For this screening we calculated the band gaps of 10 crystals of space group R32 using r2SCAN as implemented in GPAW, and the results are collected in the table. Before these calculations, all structures had been relaxed with PBE. Unlike the other columns, the mean atomic mass is taken straight from the formula.

```
crystal    band gap (eV)  mean atomic mass (u)
LuScO3             4.828                  53.6
GaInS3             0.632                  56.1
SrTiAl2O6          2.124                  28.5
LaYGa2O6           4.132                  46.3
CaHfS3             2.074                  62.9
AlInO3             2.962                  38.0
AlInSe3            0.468                  75.7
AlInS3             1.883                  47.6
BaAl2B2O7          5.189                  27.1
LaYAl2O6           5.126                  37.8
```

At the top of the range, the band gap of BaAl2B2O7 is largest, at 5.189 eV. At the bottom sits AlInSe3, with 0.468 eV. On the whole, the mean atomic mass and the band gap run against each other: where the mean atomic mass is higher, the band gap tends to be smaller.

An exception to this trend shows up with LuScO3 and SrTiAl2O6. Although LuScO3 has the higher mean atomic mass of the two (53.6 u against 28.5 u), its band gap is larger, at 4.828 eV against 2.124 eV. Of all the crystals, 6 contain oxygen. Their mean band gap is 4.060 eV, against 1.264 eV for the remaining ones. Moving down a group changes the band gap in a steady downward way here: AlInO3 2.962 eV, AlInS3 1.883 eV, AlInSe3 0.468 eV. A nearly equal mean atomic mass, 38.0 u for AlInO3 and 37.8 u for LaYAl2O6, does not mean a similar band gap: here it is 2.962 eV against 5.126 eV.